The rows hold 14 crystals that contain zirconium. Their density and volume per atom are calculated values, obtained with AM05 in SIESTA 5.4.2. The mean atomic mass is not a calculated result. It follows from the formula. Not every crystal here is known to be makeable. Calculations of this kind cannot tell, and some exist only on paper.

| crystal | structure | density (g/cm³) | mean atomic mass (u) | volume per atom (Å³) |
|---|---|---|---|---|
| ZrHf5N6 | P-6m2 | 12.86 | 88.98 | 11.5 |
| Zr3Hf2TaN6 | P3m1 | 10.85 | 74.64 | 11.4 |
| Zr2TaNbN4 | P2_1/m | 9.59 | 64.04 | 11.1 |
| ZrHfTi2Nb2N6 | P3m1 | 8.36 | 52.94 | 10.5 |
| ZrHf2TiO8 | Amm2 | 8.04 | 52.01 | 10.7 |
| ZrHfSiB | P4/mmm | 7.79 | 77.15 | 16.4 |
| Y2Zr3Hf2Ti | Fmm2 | 7.64 | 107.04 | 23.3 |
| ZrTiNbN3 | P3m1 | 7.18 | 45.67 | 10.6 |
| ZrHfTi2O8 | Amm2 | 6.55 | 41.12 | 10.4 |
| ZrHfSe4 | I-4m2 | 6.30 | 97.60 | 25.7 |
| ZrTi5N6 | C2/m | 5.86 | 34.55 | 9.8 |
| Zr2SiGe3N8 | Cm | 5.73 | 38.61 | 11.2 |
| KLaZr2O6 | I-42m | 5.51 | 45.64 | 13.7 |
| ZrTi3O8 | Amm2 | 4.47 | 30.23 | 11.2 |

No crystal in the table exceeds ZrHfSe4 in volume per atom, at 25.7 Å³. None falls below ZrTi5N6, at 9.8 Å³. Where the volume per atom is larger, the mean atomic mass is mostly higher too. Zr2SiGe3N8 breaks the tendency. With 11.2 Å³, its volume per atom is larger than the 10.5 Å³ of ZrHfTi2Nb2N6. Its mean atomic mass of 38.61 u is lower than the 52.94 u of ZrHfTi2Nb2N6.